Surface energy and density of states near the Fermi level of films with (11-20) faces

For 8 films with (11-20) faces, we calculated the surface energy and density of states near the Fermi level with PBEsol, using VASP. The results are collected in the table below.

| crystal | crystal structure | film | surface energy (J/m²) | DOS within 0.2 eV of the Fermi level (states/eV per atom) |
|---|---|---|---|---|
| CdSnTe2(11-20) | R-3m | 6.5 Å | 0.446 | 0.3 |
| Ge7C(11-20) | P3m1 | 5.7 Å | 0.573 | 0.2 |
| PdPtTe2(11-20) | P-3m1 | 8.4 Å | 0.574 | 0.5 |
| Ti2S2O(11-20) | P-6m2 | 8.4 Å | 0.987 | 0.4 |
| AuPd(11-20) | R-3m | 4.2 Å | 1.675 | 1.1 |
| Ta2CS(11-20) | R-3m | 8.1 Å | 2.312 | 0.5 |
| ZrVWC2(11-20) | R3m | 7.7 Å | 3.103 | 0.6 |
| TiTaC(11-20) | R3m | 6.2 Å | 3.457 | 0.9 |

In general, the density of states near the Fermi level is higher where the surface energy is higher, with some exceptions. Compared with AuPd(11-20), ZrVWC2(11-20) has a higher surface energy (3.103 J/m² versus 1.675 J/m²) but a density of states near the Fermi level that is lower (0.6 states/eV per atom versus 1.1 states/eV per atom), contrary to the general tendency.